Here are 6 crystals that contain hydrogen. The degree of spin polarisation near the Fermi level and density in each row come from rev-vdW-DF2 calculations run in VASP 6.6.1.

| crystal | structure | degree of spin polarisation (%) | density (g/cm³) |
|---|---|---|---|
| MgFeSn2H6 | Amm2 | 26 | 4.73 |
| LiFeH4 | Cmmm | 86 | 2.48 |
| FeAgH4 | Cmmm | 71 | 5.57 |
| CoH2O2 | P-3m1 | 100 | 4.00 |
| ZrCoH3 | Cmcm | 2 | 6.53 |
| NaFeH4 | Cmmm | 88 | 2.46 |

Crystals with a higher density mostly have a lower degree of spin polarisation near the Fermi level. Compare FeAgH4 and MgFeSn2H6. The density of FeAgH4 is higher, 5.57 g/cm³ against 4.73 g/cm³, but its degree of spin polarisation near the Fermi level is higher: 71 % against 26 %.